Density and volume per atom of crystals of space group C2/m that contain nitrogen

The table below collects the density and volume per atom for 16 crystals of space group C2/m that contain nitrogen, computed with PET-OMAD-S in UPET. One column doesn't come from the calculations at all. The mean atomic mass follows directly from each formula.

| crystal | density (g/cm³) | mean atomic mass (u) | volume per atom (Å³) |
|---|---|---|---|
| LaSc6AlN8 | 4.840 | 34.23 | 11.74 |
| Ti4MoN5 | 6.309 | 35.75 | 9.41 |
| Y2Sc2AlN5 | 5.065 | 36.47 | 11.96 |
| LaSc6GaN8 | 5.154 | 36.90 | 11.89 |
| LaSc6InN8 | 5.387 | 39.72 | 12.24 |
| Sc2Ga2InN5 | 6.369 | 41.42 | 10.80 |
| Y6ScInN8 | 6.117 | 50.33 | 13.66 |
| YSc2In3N6 | 6.752 | 50.61 | 12.45 |
| Zr4CN3 | 7.232 | 52.37 | 12.02 |
| GaInN2 | 7.819 | 53.14 | 11.29 |
| AlIn3N4 | 7.662 | 53.43 | 11.58 |
| Hf2Nb5N7 | 10.134 | 65.68 | 10.76 |
| Zr4Hf2C3N3 | 9.145 | 66.66 | 12.10 |
| Hf3Ti2N5 | 10.978 | 70.12 | 10.61 |
| Ta2ZnCd3N6 | 9.753 | 70.71 | 12.04 |
| Ta3CN2 | 15.102 | 97.15 | 10.68 |

Nothing in the table has a density above that of Ta3CN2, 15.102 g/cm³, or below that of LaSc6AlN8, 4.840 g/cm³. On the whole, mean atomic mass and density go up together, in the sense that crystals whose mean atomic mass is higher mostly have a higher density. One exception is LaSc6GaN8 against Ti4MoN5: LaSc6GaN8 has the higher mean atomic mass (36.90 u against 35.75 u), yet its density is lower, 5.154 g/cm³ against 6.309 g/cm³. The heavier atoms of LaSc6GaN8 would push its density up, but they take up more room, 11.89 Å³ per atom against 9.41 Å³ for Ti4MoN5. Density is mean atomic mass over volume per atom, so LaSc6GaN8 ends up less dense. Here is a group trend. Moving one element down its column of the periodic table, the density grows each time: LaSc6AlN8 4.840 g/cm³, LaSc6GaN8 5.154 g/cm³, LaSc6InN8 5.387 g/cm³. The 7 crystals that contain scandium have a mean density of 5.669 g/cm³, and the rest a mean of 9.348 g/cm³.